Calculated formation energy, density and mean nearest-neighbour distance of crystals of three elements

Below are formation energy, density and mean nearest-neighbour distance of 10 crystals of three elements, calculated with MACE-MPA-0+D3(BJ) using MACE. Unlike the other columns, the mean atomic mass needs no calculation beyond the formula.

```
crystal	structure	formation energy (eV/atom)	density (g/cm³)	mean nearest-neighbour distance (Å)	mean atomic mass (u)
MgZnI4	P2/m	-1.1009	5.087	2.8670	100
K6Br4O	R-3c	-1.8045	2.668	2.8559	52
HgZnTe2	P6_3mc	-0.2206	6.806	2.6991	130
Ca4As2O	I4/mmm	-1.8361	3.458	2.5544	47
Hf2PtS6	C2/m	-1.2045	6.740	2.4718	83
SrMg2O3	Immm	-2.9206	4.171	2.1258	31
TaNO	C2/m	-2.0381	8.537	1.9520	70
Mg2Ge3O8	C2/m	-2.2420	4.800	1.9062	30
Al3InO6	Cm	-2.6212	4.458	1.8619	29
Ge2SiN4	P2_1/m	-0.5640	4.635	1.7779	33
```

MgZnI4 and Ge2SiN4 mark the two ends of the range in mean nearest-neighbour distance, with 2.8670 Å and 1.7779 Å. On the whole, mean atomic mass follows mean nearest-neighbour distance: where the mean nearest-neighbour distance is larger, the mean atomic mass tends to be higher.

K6Br4O and Hf2PtS6 go against this: K6Br4O has the larger mean nearest-neighbour distance of the two (2.8559 Å against 2.4718 Å), yet its mean atomic mass is lower, 52 u against 83 u. Close in mean nearest-neighbour distance, at 2.8670 Å and 2.8559 Å, the crystals MgZnI4 and K6Br4O are far apart in mean atomic mass, at 100 u and 52 u.